**Calculated mean nearest-neighbour distance, density and band gap for crystals that contain magnesium**

The table below lists the mean nearest-neighbour distance, density and band gap of 9 crystals that contain magnesium, all calculated with MS1 in VASP.

| crystal | structure | mean nearest-neighbour distance (Å) | density (g/cm³) | band gap (eV) |
|---|---|---|---|---|
| LiMgAs | half-Heusler | 2.67 | 3.01 | 1.8 |
| MgGa2Te4 | I-4 | 2.67 | 4.84 | 1.8 |
| LiMgP | half-Heusler | 2.59 | 1.94 | 2.1 |
| Mg2SeS | P-4m2 | 2.50 | 2.69 | 3.7 |
| MgS | zinc blende | 2.46 | 2.05 | 4.4 |
| MgS | wurtzite | 2.45 | 2.05 | 4.4 |
| MgZn3S4 | P3m1 | 2.36 | 3.52 | 2.8 |
| Mg2TaO3 | P-3m1 | 2.10 | 7.89 | 0.0 |
| Mg2VO3 | C2/m | 2.09 | 4.26 | 1.4 |

Comparing the columns, crystals with a higher density mostly have a smaller band gap. Compare Mg2SeS and LiMgP. Mg2SeS has the higher density, 2.69 g/cm³ against 1.94 g/cm³. But its band gap, 3.7 eV, is larger than the 2.1 eV of LiMgP.